The table lists the mean nearest-neighbour distance and density of 9 crystals that contain hafnium, calculated with PET-OMat-S in UPET 0.3.1. The mean atomic mass is not a calculated result but follows directly from the formula.

```json
[
  {"crystal": "Hf2TaN3 (P-6m2)", "mean nearest-neighbour distance (Å)": 2.26, "mean atomic mass (u)": 96.7, "density (g/cm³)": 13.9},
  {"crystal": "Hf4ZnAu (C2/m)", "mean nearest-neighbour distance (Å)": 2.94, "mean atomic mass (u)": 162.7, "density (g/cm³)": 13.4},
  {"crystal": "HfV2SiC2 (P3m1)", "mean nearest-neighbour distance (Å)": 2.19, "mean atomic mass (u)": 55.4, "density (g/cm³)": 7.6},
  {"crystal": "HfSi2 (Fddd)", "mean nearest-neighbour distance (Å)": 2.64, "mean atomic mass (u)": 78.2, "density (g/cm³)": 8.0},
  {"crystal": "Li2HfN2 (P-3m1)", "mean nearest-neighbour distance (Å)": 2.11, "mean atomic mass (u)": 44.1, "density (g/cm³)": 7.3},
  {"crystal": "Hf2CN (C2/m)", "mean nearest-neighbour distance (Å)": 2.26, "mean atomic mass (u)": 95.7, "density (g/cm³)": 13.1},
  {"crystal": "ScHfN2 (P4/nmm)", "mean nearest-neighbour distance (Å)": 2.22, "mean atomic mass (u)": 62.9, "density (g/cm³)": 9.0},
  {"crystal": "MgHfCu2Se4 (P-3m1)", "mean nearest-neighbour distance (Å)": 2.36, "mean atomic mass (u)": 80.7, "density (g/cm³)": 5.6},
  {"crystal": "HfTiO4 (P2_1)", "mean nearest-neighbour distance (Å)": 1.99, "mean atomic mass (u)": 48.4, "density (g/cm³)": 7.4}
]
```

Among these crystals, the density is highest for Hf2TaN3, at 13.9 g/cm³, and lowest for MgHfCu2Se4, at 5.6 g/cm³. Crystals with a higher density mostly have a higher mean atomic mass as well.

The tendency fails for HfV2SiC2 and MgHfCu2Se4. Although HfV2SiC2 has the higher density, 7.6 g/cm³ against 5.6 g/cm³, its mean atomic mass of 55.4 u is lower than the 80.7 u of MgHfCu2Se4. Because its volume per atom of 24.017 Å³ exceeds the 12.075 Å³ of HfV2SiC2, MgHfCu2Se4 has the lower density, although its atoms are heavier on average.